Using UPET with PET-OMAD-S, the Young's modulus, elastic constant C44, density and elastic constant C11 were calculated for 13 crystals of space group R-3m, and the table below gives the values.

```json
[
  {"crystal": "V2O3", "Young's modulus (GPa)": 63.49, "C44 (GPa)": 17, "density (g/cm³)": 2.76, "C11 (GPa)": 243},
  {"crystal": "NaYO2", "Young's modulus (GPa)": 120.97, "C44 (GPa)": 27, "density (g/cm³)": 4.36, "C11 (GPa)": 220},
  {"crystal": "SrNiF6", "Young's modulus (GPa)": 65.25, "C44 (GPa)": 28, "density (g/cm³)": 4.48, "C11 (GPa)": 78},
  {"crystal": "Ba2PI", "Young's modulus (GPa)": 34.60, "C44 (GPa)": 16, "density (g/cm³)": 4.60, "C11 (GPa)": 46},
  {"crystal": "Ti4VC5", "Young's modulus (GPa)": 398.05, "C44 (GPa)": 180, "density (g/cm³)": 5.21, "C11 (GPa)": 470},
  {"crystal": "Sc4InN5", "Young's modulus (GPa)": 318.54, "C44 (GPa)": 110, "density (g/cm³)": 5.30, "C11 (GPa)": 396},
  {"crystal": "Zr2Ti2C3N", "Young's modulus (GPa)": 405.29, "C44 (GPa)": 179, "density (g/cm³)": 6.12, "C11 (GPa)": 454},
  {"crystal": "SrPb3Se2S2", "Young's modulus (GPa)": 65.50, "C44 (GPa)": 42, "density (g/cm³)": 7.04, "C11 (GPa)": 82},
  {"crystal": "Nb4VC5", "Young's modulus (GPa)": 381.03, "C44 (GPa)": 183, "density (g/cm³)": 7.58, "C11 (GPa)": 464},
  {"crystal": "Ca4Au2PbBi", "Young's modulus (GPa)": 44.76, "C44 (GPa)": 20, "density (g/cm³)": 7.73, "C11 (GPa)": 71},
  {"crystal": "Cu3AgRu4", "Young's modulus (GPa)": 205.83, "C44 (GPa)": 81, "density (g/cm³)": 11.08, "C11 (GPa)": 363},
  {"crystal": "Nb3W", "Young's modulus (GPa)": 103.74, "C44 (GPa)": 42, "density (g/cm³)": 11.30, "C11 (GPa)": 224},
  {"crystal": "Ta2CS", "Young's modulus (GPa)": 183.54, "C44 (GPa)": 66, "density (g/cm³)": 12.54, "C11 (GPa)": 305}
]
```

With 470 GPa, Ti4VC5 shows the highest elastic constant C11 of the set, whereas Ba2PI, at 46 GPa, shows the lowest elastic constant C11. On the whole, a higher Young's modulus goes with a higher elastic constant C11 in this table. An exception to the tendency is found in NaYO2 and V2O3, where the Young's modulus is higher for NaYO2 (120.97 GPa versus 63.49 GPa) while the elastic constant C11 of NaYO2 is lower (220 GPa versus 243 GPa). Taken on their own, the 4 crystals that contain carbon give a mean elastic constant C11 of 423 GPa, against 191 GPa for the rest.